For 9 crystals of 5 elements, the table gives density, formation energy and effective electron mass. The values come from r2SCAN calculations that I run in the unnamed plane-wave code. The mean atomic mass is taken from the formula, not from the calculations.

| crystal | density (g/cm³) | formation energy (eV/atom) | mean atomic mass (u) | electron mass (mₑ) |
|---|---|---|---|---|
| Zn2AlAgS2O2 (Fmm2) | 4.739 | −1.3204 | 45.2 | 0.24 |
| YSc3AlGaN6 (C2) | 4.929 | −1.5639 | 33.7 | 0.43 |
| KLiTaNbO6 (R3) | 5.583 | −2.7997 | 41.6 | 1.50 |
| CdAg2SnTe3S (Cm) | 5.712 | −0.3037 | 107.7 | 0.07 |
| CdCuAgSiTe4 (I-4) | 5.750 | −0.2261 | 102.8 | 0.08 |
| BaSr3Zr2Sn2O12 (I4mm) | 6.001 | −3.0142 | 50.6 | 0.33 |
| Zn2AlGaIn2O8 (R3m) | 6.080 | −2.0816 | 41.8 | 0.26 |
| Lu3ScAl2Ga2O12 (R3) | 7.527 | −3.2268 | 47.8 | 0.46 |
| Ba4ZrHf2PbO12 (I4/mmm) | 7.777 | −3.2080 | 69.8 | 0.56 |

As a rule, though not a strict one, a crystal with a larger effective electron mass has a lower formation energy. Compare KLiTaNbO6 with Lu3ScAl2Ga2O12. The effective electron mass is 1.50 mₑ for KLiTaNbO6 and 0.46 mₑ for Lu3ScAl2Ga2O12. The formation energy is −2.7997 eV/atom and −3.2268 eV/atom. So KLiTaNbO6 has the larger effective electron mass and yet the higher formation energy.

The crystals that contain silver (3 of them) have a mean formation energy of −0.6167 eV/atom, the others one of −2.6490 eV/atom. Of all the crystals here, CdCuAgSiTe4 comes out with the highest formation energy (−0.2261 eV/atom), while Lu3ScAl2Ga2O12 has the lowest (−3.2268 eV/atom).